### Table: band gaps of crystals that contain potassium

Using Quantum ESPRESSO at the r2SCAN level, we calculated the band gaps of 16 crystals that contain potassium. The values are listed below. Each crystal structure was first relaxed with PBE, and the calculations were then performed on the relaxed structures. The mean atomic mass is determined by the formula and does not depend on the calculations.

| crystal | structure | band gap (eV) | mean atomic mass (u) |
|---|---|---|---|
| KCl | zinc blende | 5.3 | 37.3 |
| KF | rock salt | 6.6 | 29.0 |
| KLaSi4 | Pmmm | 0.0 | 48.4 |
| KClO3 | R3m | 5.7 | 24.5 |
| Cs3Rb2KBr3Cl3 | Cmm2 | 4.8 | 79.6 |
| K2WBr6 | Fm-3m | 0.0 | 82.4 |
| RbKCd2Cl6 | P4/mmm | 2.3 | 56.2 |
| KSrBr3 | P4/mbm | 4.5 | 73.3 |
| KYTi2O6 | Amm2 | 2.8 | 32.0 |
| K2FeCuH6 | P4/mmm | 0.0 | 20.4 |
| K2TaNbO6 | R3m | 2.6 | 44.8 |
| K2FeAuH6 | P4/mmm | 0.0 | 33.7 |
| KCuO | P4/mmm | 0.7 | 39.5 |
| KBrO3 | R3m | 4.2 | 33.4 |
| K3Cr2AgO8 | P-3m1 | 2.6 | 32.7 |
| KNa7B4O10 | P1 | 4.2 | 18.3 |

- A similar mean atomic mass does not imply a similar band gap. For K2FeAuH6 and KBrO3 the mean atomic masses are 33.7 u and 33.4 u, whereas the band gaps are 0.0 eV and 4.2 eV.
- In this table there is no clear relation between the mean atomic mass and the band gap.
- For the 4 crystals that contain chlorine, the mean band gap comes to 4.5 eV. For all other crystals it is 2.4 eV.